Comparing volumes per atom across crystals of space group P-6m2

We use SIESTA 5.4.2 with PBEsol to calculate the volumes per atom of 13 crystals of space group P-6m2. The table shows the results. We obtain the mean atomic mass from the formula, not from the calculations.

| crystal | volume per atom (Å³) | mean atomic mass (u) |
|---|---|---|
| AgAu4Pd | 16.97 | 167.03 |
| LuAuSi | 18.60 | 133.34 |
| Cd3Te2Se | 25.51 | 111.90 |
| Cu2TeSe | 18.31 | 83.42 |
| InCu4Ag | 14.14 | 79.48 |
| Co6WMo | 11.18 | 79.17 |
| Al3Cu3Ru2 | 14.23 | 59.22 |
| ZrMoN2 | 10.79 | 53.80 |
| ZrMoC2 | 11.23 | 52.80 |
| Al6CoPt | 14.89 | 51.99 |
| ScInN2 | 14.12 | 46.95 |
| TaVBe2C2 | 8.56 | 45.66 |
| V2CO | 8.76 | 32.47 |

Cd3Te2Se has the largest volume per atom in the table (25.51 Å³), and TaVBe2C2 has the smallest volume per atom (8.56 Å³). Crystals with a larger volume per atom tend to have a higher mean atomic mass as well. Al6CoPt does not follow this trend. Its volume per atom is larger than that of Co6WMo (14.89 Å³ against 11.18 Å³), but its mean atomic mass is lower (51.99 u against 79.17 u). The mean volume per atom is 9.52 Å³ for the 3 crystals that contain carbon, compared with 15.87 Å³ for the rest of the table.